## Calculated minimum direct gaps of crystals that contain silicon

Listed in the table are the minimum direct gaps of 9 crystals that contain silicon, computed with HSEsol using the unnamed code. The structures themselves come from an earlier relaxation with PBE, not from the method used for the properties. The mean atomic mass in the table is not a calculated result. It follows directly from the chemical formula.

```
crystal    structure  mean atomic mass (u)  minimum direct gap (eV)
Ba3SiSe         P3m1                   104                      0.8
Hf3Si3N8         P-6                    52                      3.4
Ti3Si3N8         P-6                    24                      3.3
SiGe5N8           Pm                    36                      3.7
Zr2HfSiO8       Cmm2                    43                      4.1
TiSi2O6           C2                    22                      6.0
SiGe            R-3m                    50                      1.0
TiSi2SnO8       Cmmm                    29                      3.5
Sr3SiSe         P3m1                    74                      1.1
```

A larger minimum direct gap and a lower mean atomic mass tend to go together in these crystals, even if not every crystal fits the pattern. One exception is worth pointing out: Zr2HfSiO8 has a larger minimum direct gap than Ti3Si3N8 (4.1 eV against 3.3 eV), but its mean atomic mass is higher, 43 u compared with 24 u. If we separate out the 3 crystals that contain oxygen, their minimum direct gap averages 4.5 eV, against 2.2 eV for the others. At one end of the range is TiSi2O6, whose minimum direct gap is largest in the table at 6.0 eV, and at the other end is Ba3SiSe, whose minimum direct gap is smallest, at 0.8 eV.